# Calculated Young's modulus and volume per atom, crystals that contain sulfur

This entry records the Young's modulus and volume per atom of 14 crystals that contain sulfur. The values came from SevenNet-l3i5+D3(BJ) calculations run in SevenNet.

```
crystal               Young's modulus (GPa)  volume per atom (Å³)
Ge3SnSe4S4 (P1)                       21.59                  25.6
Ga3In3Se4S2 (Cm)                      31.83                  26.0
Bi4Te2Se3S (Pm)                       34.40                  29.8
SbAsTe2S (C2/m)                       41.03                  26.5
Sn4Se5S3 (Cm)                         41.57                  24.9
Mg3ZnCd2Se3S3 (P31m)                  41.74                  24.4
Cs2CdSeSO6 (R3m)                      42.33                  18.5
BiSb3Te4SeS (Cm)                      42.50                  29.5
WMo3Te2Se4S2 (Pm)                     46.39                  20.4
Pt2SnS6 (P-31m)                       52.85                  19.7
ZrHfSe3S (Pm)                         53.57                  24.0
Hf3PtS8 (P2/m)                        61.01                  20.7
Mo4SeS7 (P3m1)                        67.79                  17.7
HfS2 (Pa-3)                           99.18                  20.0
```

Crystals with a larger volume per atom mostly had a lower Young's modulus. One case ran the other way: ZrHfSe3S, with the larger volume per atom (24.0 Å³ against 18.5 Å³ for Cs2CdSeSO6), had a Young's modulus of 53.57 GPa, higher than the 42.33 GPa of Cs2CdSeSO6.